# Computed effective electron mass and band gap of crystals that contain indium

This memo covers 13 crystals that contain indium. For each, effective electron mass and band gap were calculated with PBE, using VASP. Expect the PBE band gaps to be smaller than measured gaps, as is usual for this method.

| crystal | structure | electron mass (mₑ) | band gap (eV) |
|---|---|---|---|
| InAg7O4 | P2/m | 0.678 | 0.403 |
| InB2P3 | R3 | 0.381 | 0.487 |
| Al2In3As2P3 | R3m | 0.059 | 0.496 |
| CrInO3 | Pna2_1 | 0.346 | 0.504 |
| Ga3InN4 | P-6m2 | 0.102 | 0.738 |
| YScIn2N4 | P1 | 0.124 | 0.752 |
| Cr2InBiO6 | R3 | 2.205 | 0.878 |
| BaSr3In4O10 | P1 | 0.278 | 0.985 |
| Al2GaIn5P8 | Amm2 | 0.096 | 1.040 |
| Al5GaIn6As2P10 | P1 | 0.109 | 1.074 |
| MgHfIn6O12 | C2 | 0.241 | 1.084 |
| ZnAlInO4 | Imma | 0.244 | 2.001 |
| Li2GaInO4 | P-6m2 | 0.315 | 2.010 |

The effective electron mass ranges from 0.059 mₑ for Al2In3As2P3 to 2.205 mₑ for Cr2InBiO6. The band gap does not follow the effective electron mass in any clear way in this set. The effective electron mass of MgHfIn6O12 is 0.241 mₑ, close to the 0.244 mₑ of ZnAlInO4. The band gap is not close: 1.084 eV for MgHfIn6O12, 2.001 eV for ZnAlInO4.